# Entropy at 298 K, Grüneisen parameter, linear thermal expansion coefficient at 300 K and density for a set of crystals of space group Imm2 that contain arsenic

In the table below, 6 crystals of space group Imm2 that contain arsenic are listed together with their entropy at 298 K, Grüneisen parameter, linear thermal expansion coefficient at 300 K and density, which were calculated with PET-OMAD-S using UPET.

<table>
<tr><th>crystal</th><th>entropy at 298 K (J/(K·mol of atoms))</th><th>Grüneisen parameter at 300 K</th><th>linear thermal expansion at 300 K (×10⁻⁶/K)</th><th>density (g/cm³)</th></tr>
<tr><td>Al3AsP2</td><td>23.8</td><td>0.43</td><td>3</td><td>2.841</td></tr>
<tr><td>Al2InAs3</td><td>32.2</td><td>0.52</td><td>4</td><td>4.444</td></tr>
<tr><td>AlIn2As3</td><td>36.0</td><td>0.57</td><td>5</td><td>5.065</td></tr>
<tr><td>Ga2InAs3</td><td>36.2</td><td>0.69</td><td>6</td><td>5.421</td></tr>
<tr><td>B3SbAs2</td><td>18.3</td><td>0.74</td><td>4</td><td>5.641</td></tr>
<tr><td>B3Sb2As</td><td>20.1</td><td>0.76</td><td>4</td><td>5.950</td></tr>
</table>

In this set, the density is highest for B3Sb2As and lowest for Al3AsP2, with values of 5.950 g/cm³ and 2.841 g/cm³. The order of the crystals by density is identical to their order by Grüneisen parameter, without exception.